The following table covers 10 sheets that contain antimony. The energy above the bulk and band gap given there were calculated in VASP with PBE+D3(BJ).

| crystal | form | energy above the bulk (J/m²) | band gap (eV) |
|---|---|---|---|
| SbP | 4 layers | 0.79 | 0.0 |
| Al2SbAs | 3 layers | 0.46 | 0.0 |
| BiSb3Te5Se | 3 layers | 0.46 | 0.2 |
| NbSbSe4 | 2 layers | 0.45 | 0.0 |
| GeSnSb4Se8 | 2 layers | 0.44 | 0.0 |
| ScSbTe3 | 3 layers | 0.43 | 0.3 |
| Bi3SbTe3S3 | single layer | 0.40 | 0.8 |
| YBi2SbS6 | 2 layers | 0.34 | 0.9 |
| Sb4Se3S3 | 3 layers | 0.32 | 0.2 |
| Sb2I3Cl3 | 2 layers | 0.21 | 1.8 |

The energy above the bulk and the band gap tend to move in opposite directions: crystals with a higher energy above the bulk mostly show a smaller band gap. This does not hold for BiSb3Te5Se and GeSnSb4Se8. The energy above the bulk of BiSb3Te5Se is higher, at 0.46 J/m² against 0.44 J/m², but its band gap is larger, at 0.2 eV against 0.0 eV.